### Calculated maximum atomic spin moment and effective hole mass for crystals that contain lithium

Listed here are the maximum atomic spin moment and effective hole mass of 7 crystals that contain lithium. All values were obtained from r2SCAN calculations run in VASP.

```
crystal,max. spin moment of an atom (μB),hole mass (mₑ)
LiLa2FeO6 (R-3),2.54,1.395
Li7Mn4RhO12 (C2),3.65,3.410
Li6VBr8 (Fm-3m),2.66,6.346
LiCrO2 (R-3m),2.87,3.497
Li2MnSnS4 (Pc),4.36,0.924
LiGaNiCl6 (P-31c),1.61,2.294
Li7Mn4IrO12 (C2),3.65,3.474
```

In terms of maximum atomic spin moment, Li2MnSnS4 comes out on top with 4.36 μB, and LiGaNiCl6 at the bottom with 1.61 μB. No clear relation between effective hole mass and maximum atomic spin moment is seen in this table. Of the crystals listed, 3 contain manganese. Their mean maximum atomic spin moment is 3.89 μB, against 2.42 μB for the remainder.

Not all of these crystals are necessarily accessible in practice. Such calculations cannot show this, and some of the structures are hypothetical.